Computed density, mean nearest-neighbour distance and formation energy for a set of crystals of space group Cm

I calculated the density, mean nearest-neighbour distance and formation energy of 9 crystals of space group Cm with PBEsol, using the unnamed plane-wave code, and the values are collected below.

```
crystal        density (g/cm³)  mean nearest-neighbour distance (Å)  formation energy (eV/atom)
NbW2SiGe5                10.50                               2.6706                     -0.2022
CrFe10W                  10.49                               2.3927                      0.0392
ZrHfTi2MoN5               8.49                               2.1118                     -1.5823
CrMoN2                    7.09                               1.9976                     -0.2112
AlGaIn3N5                 6.30                               1.9910                     -0.3622
Zn2CdTe2O                 6.25                               2.2420                     -0.5500
HfTiNbVO8                 5.61                               1.9628                     -2.9017
TiNb2VS8                  3.62                               2.3091                     -0.9256
Na2LiSc3N3Cl3             3.03                               2.3255                     -1.6312
```

The formation energy ranges from -2.9017 eV/atom for HfTiNbVO8 to 0.0392 eV/atom for CrFe10W. The formation energy and the density tend to go together: a higher formation energy mostly comes with a higher density. One exception is AlGaIn3N5: its formation energy is higher than that of ZrHfTi2MoN5 (-0.3622 eV/atom against -1.5823 eV/atom), yet its density is lower (6.30 g/cm³ against 8.49 g/cm³). Split by whether they contain titanium, the crystals give mean formation energies of -1.8032 eV/atom (the 3 that do) and -0.4863 eV/atom (the rest).